### Calculated work function and density of states near the Fermi level of films that contain niobium

Here we look at 17 films that contain niobium. Their work function and density of states near the Fermi level, given in the table, come from calculations with r2SCAN+rVV10 carried out in VASP. We start from structures that had already been relaxed with PBEsol.

```
crystal,crystal structure,film,work function (eV),DOS within 0.2 eV of the Fermi level (states/eV per atom)
NbPS(001),Immm,11.9 Å,5.17,0.297
Ti2NbN3(001),I4/mmm,6.4 Å,3.04,0.331
Ta2NbP3(10-10),–,"10 Å, Ta at the surface",4.22,0.390
Hf2NbN3(001),Cmcm,4.5 Å,3.22,0.434
TiNbSi4(010),P2_1/m,5.4 Å,4.63,0.452
Nb4SbO5(110),–,"10 Å, Sb at the surface",4.25,0.489
NbWSi2Ge2(010),Cm,6.6 Å,4.63,0.503
TaNb4O5(110),–,"10 Å, Ta at the surface",3.46,0.524
NbN(11-20),WC type,8.8 Å,4.23,0.531
Nb3Te4(0001),P6_3/m,3.6 Å,4.28,0.542
NbAl(010),Cmmm,6.4 Å,4.19,0.635
ZrTaNbP3(10-10),–,"10 Å, Zr at the surface",3.56,0.657
NbNi3(100),Pmmn,8.4 Å,4.87,0.672
Nb2WMo2(10-11),R-3m,11.3 Å,3.46,0.702
NbGe2(0001),P6_222,11.3 Å,4.29,0.719
TiNbSi2(010),–,"8 Å, Nb at the surface",3.84,0.746
TiNbMo2(010),Imm2,8.8 Å,4.59,1.003
```

Of all the crystals in the table, NbPS(001) has the largest work function, 5.17 eV, and Ti2NbN3(001) the smallest, 3.04 eV. The work function does not follow the density of states near the Fermi level in any obvious way here.